### Calculated minimum optical phonon frequency, density, formation energy and elastic constant C13 of crystals that contain chlorine

Calculations with PET-MAD-S 1.6+D3(BJ) in UPET 0.3.1 were carried out for 17 crystals that contain chlorine, and the resulting minimum optical phonon frequency, density, formation energy and elastic constant C13 are collected below.

<table>
<tr><th>crystal</th><th>structure</th><th>min. optical phonon at Γ (cm⁻¹)</th><th>density (g/cm³)</th><th>formation energy (eV/atom)</th><th>C13 (GPa)</th></tr>
<tr><td>LiAsCl6</td><td>R-3</td><td>89</td><td>2.82</td><td>-0.97</td><td>11.67</td></tr>
<tr><td>Li5Br2Cl3</td><td>R-3m</td><td>51</td><td>2.82</td><td>-2.05</td><td>18.17</td></tr>
<tr><td>MgZnCl4</td><td>P-4m2</td><td>48</td><td>2.61</td><td>-1.76</td><td>15.18</td></tr>
<tr><td>Cs2CdCl2F2</td><td>P4/mmm</td><td>46</td><td>4.20</td><td>-2.38</td><td>7.60</td></tr>
<tr><td>TiPbCl6</td><td>R3</td><td>43</td><td>3.52</td><td>-1.70</td><td>6.78</td></tr>
<tr><td>LaTeCl</td><td>P6_3mc</td><td>43</td><td>5.01</td><td>-2.26</td><td>29.85</td></tr>
<tr><td>CuBiAsCl</td><td>P3m1</td><td>35</td><td>5.94</td><td>-0.29</td><td>7.43</td></tr>
<tr><td>CdHgPCl</td><td>R3m</td><td>33</td><td>5.76</td><td>-0.38</td><td>13.21</td></tr>
<tr><td>Mg2BrCl3</td><td>P3m1</td><td>32</td><td>2.81</td><td>-2.14</td><td>6.99</td></tr>
<tr><td>Ca2BrCl3</td><td>P3m1</td><td>28</td><td>2.58</td><td>-2.72</td><td>8.77</td></tr>
<tr><td>ZnCd2Cl6</td><td>P-3m1</td><td>20</td><td>3.96</td><td>-1.40</td><td>10.78</td></tr>
<tr><td>Ag4I3Cl</td><td>P3m1</td><td>16</td><td>5.85</td><td>-0.46</td><td>11.17</td></tr>
<tr><td>CuAgBrCl</td><td>P3m1</td><td>16</td><td>5.00</td><td>-0.51</td><td>42.35</td></tr>
<tr><td>CdPtCl6</td><td>R-3m</td><td>-45</td><td>3.61</td><td>-0.91</td><td>8.50</td></tr>
<tr><td>BaHgCl2F2</td><td>R-3m</td><td>-101</td><td>4.87</td><td>-2.19</td><td>15.17</td></tr>
<tr><td>BaCdCl2F2</td><td>R-3m</td><td>-135</td><td>4.12</td><td>-2.45</td><td>32.19</td></tr>
<tr><td>BaZnCl2F2</td><td>R-3m</td><td>-176</td><td>3.72</td><td>-2.36</td><td>22.37</td></tr>
</table>

No consistent tendency linking the elastic constant C13 to the minimum optical phonon frequency is observed in the table. Negative entries in the phonon frequency table stand for imaginary frequencies, which indicate that the structure is not stable in the form given. It should be kept in mind that some of these crystals are known only from calculations. Whether all of them can be made is not shown here.